# The entropy at 298 K, transverse speed of sound and heat capacity at 300 K of crystals of four elements

The table collects calculated entropy at 298 K, transverse speed of sound and heat capacity at 300 K for 11 crystals of four elements. The method was PBEsol, and the program VASP. The mean atomic mass follows from the formula of each crystal and is not among the calculated results.

| crystal | structure | mean atomic mass (u) | entropy at 298 K (J/(K·mol of atoms)) | transverse speed of sound (km/s) | isobaric heat capacity at 300 K (J/(K·mol of atoms)) |
|---|---|---|---|---|---|
| ZnHgTeSe | Pmm2 | 118.1 | 45.4 | 1.62 | 24.27 |
| BaSrCd4As4 | C2/m | 97.4 | 42.6 | 2.16 | 24.68 |
| AlIn2Sb2P | I-4m2 | 88.5 | 36.9 | 2.31 | 23.33 |
| LaYRu4Si4 | Cmmm | 74.4 | 26.9 | 3.31 | 22.58 |
| Sr2CaSbN | P4/mmm | 70.2 | 36.4 | 3.10 | 23.70 |
| ZrNiRuSi2 | I-4m2 | 61.4 | 25.4 | 3.72 | 22.23 |
| Cu2ZnSnS4 | I-42m | 54.9 | 31.6 | 2.55 | 22.89 |
| Ba2TiNbO6 | Fm-3m | 51.1 | 21.3 | 4.06 | 20.71 |
| LaLuV2O8 | I-4m2 | 45.3 | 21.2 | 2.82 | 18.89 |
| Al2GaCu3O6 | C2/m | 34.2 | 17.9 | 3.68 | 18.45 |
| CaSnB2O6 | R-3 | 27.6 | 15.2 | 3.81 | 16.10 |

On the whole, the transverse speed of sound is lower where the entropy at 298 K is higher, though the tendency is not without exceptions. The tendency has exceptions. One is LaYRu4Si4, which has a higher entropy at 298 K than LaLuV2O8 (26.9 J/(K·mol of atoms) against 21.2 J/(K·mol of atoms)) but a transverse speed of sound of 3.31 km/s, higher than the 2.82 km/s of LaLuV2O8. The highest transverse speed of sound in the table belongs to Ba2TiNbO6, at 4.06 km/s, and the lowest to ZnHgTeSe, at 1.62 km/s.